The table below lists mean nearest-neighbour distance and formation energy for 15 crystals that contain platinum, calculated with MACE-MPA-0 in MACE.

```
crystal      structure  mean nearest-neighbour distance (Å)  formation energy (eV/atom)
Ca2TiPtO6         I4/m                                2.058                     -2.4708
Co2PtIrSi4          Pm                                2.326                     -0.6218
Al4Ni3Pt            Pm                                2.446                     -0.6729
Pd2PtIrGe2      P4/nmm                                2.448                     -0.3517
Al2Ni2CuPt       P-4m2                                2.450                     -0.2054
VPtRu3Si5         P4mm                                2.514                     -0.4797
PdPtS2           P-3m1                                2.533                     -0.0765
FeNi2Pt           P4mm                                2.546                     -0.0819
Fe5Pt            P-3m1                                2.556                      0.0785
MnCo6Pt          Fm-3m                                2.559                     -0.0070
Fe3CoNi5Pt3       Pmm2                                2.562                     -0.1487
CuPt         CsCl type                                2.617                     -0.1104
FePt         CsCl type                                2.660                     -0.0732
NiAgPt2         P4/mmm                                2.751                      0.0792
HgPt            P4/mmm                                2.918                      0.0503
```

Mean nearest-neighbour distance generally follows formation energy: crystals whose formation energy is higher mostly have a larger mean nearest-neighbour distance. Compare PdPtS2 and Fe3CoNi5Pt3: PdPtS2 has the higher formation energy (-0.0765 eV/atom, -0.1487 eV/atom), yet its mean nearest-neighbour distance of 2.533 Å is smaller than that of Fe3CoNi5Pt3, 2.562 Å. Fe5Pt and CuPt also break the tendency. Fe5Pt has the higher formation energy of the two, 0.0785 eV/atom against -0.1104 eV/atom, but its mean nearest-neighbour distance of 2.556 Å is smaller than the 2.617 Å of CuPt. The highest formation energy in the table belongs to NiAgPt2 at 0.0792 eV/atom, the lowest to Ca2TiPtO6 at -2.4708 eV/atom. Some of these crystals exist only on paper. Calculations of this kind cannot show whether all of them can be made.